Consider the 9 crystals that contain chlorine in the table below, whose formation energy and volume per atom have been obtained from MACE-MPA-0 calculations run in MACE. Only the mean atomic mass does not stem from the calculations, since the formula already determines it.

```
crystal     structure  mean atomic mass (u)  formation energy (eV/atom)  volume per atom (Å³)
SrPCl            I4mm                  51.3                       -0.95                  29.2
SrCaBr3Cl         R3m                  67.1                       -2.28                  31.2
Tl3ICl2         P-6m2                 135.2                       -0.99                  38.4
La3YCl12          P-6                  58.2                       -2.51                  26.7
CsAlBr2Cl2        R3m                  65.1                       -1.30                  31.0
CsAgCl2        P4/nmm                  77.9                       -1.34                  33.6
Rb6IClO2       P4/mmm                  70.7                       -1.35                  34.4
Li5PS4Cl2        Amm2                  22.1                       -1.25                  19.1
LiNbNCl         P-6m2                  37.3                       -0.84                  12.8
```

The mean atomic mass and the volume per atom tend to rise together: where the mean atomic mass is higher, the volume per atom is usually larger too. La3YCl12 and SrPCl go against this tendency. La3YCl12 has the higher mean atomic mass (58.2 u against 51.3 u), yet its volume per atom is smaller: 26.7 Å³ against 29.2 Å³. Of all the crystals in the table, Tl3ICl2 has the largest volume per atom, 38.4 Å³, and LiNbNCl the smallest, 12.8 Å³.